**Films with (010) faces and their surface energy and mean nearest-neighbour distance**

This section treats 8 films with (010) faces. The table gives their surface energy and mean nearest-neighbour distance, each computed with MACE-MPA-0 in MACE 0.3.16.

| crystal | crystal structure | film | surface energy (J/m²) | mean nearest-neighbour distance (Å) |
|---|---|---|---|---|
| TiRuO4(010) | Cmmm | 9.9 Å | 0.438 | 1.9307 |
| BaScGa8(010) | C2/m | 6.9 Å | 0.567 | 2.7125 |
| AlInP2(010) | Cm | 8.0 Å | 0.623 | 2.3983 |
| Al7Cu(010) | Cmmm | 11.5 Å | 0.829 | 2.6952 |
| CaLiN(010) | Pnma | 5.4 Å | 1.059 | 2.0849 |
| TiSi(010) | Cmmm | 4.1 Å | 1.191 | 2.5793 |
| CoNiSiGe(010) | Pmc2_1 | 11.8 Å | 1.972 | 2.2839 |
| NiRuGe2(010) | Pmc2_1 | 6.2 Å | 2.107 | 2.3896 |

We find no clear connection between the surface energy and the mean nearest-neighbour distance of these crystals. NiRuGe2(010) shows the highest surface energy in the table (2.107 J/m²), while TiRuO4(010) shows the lowest (0.438 J/m²).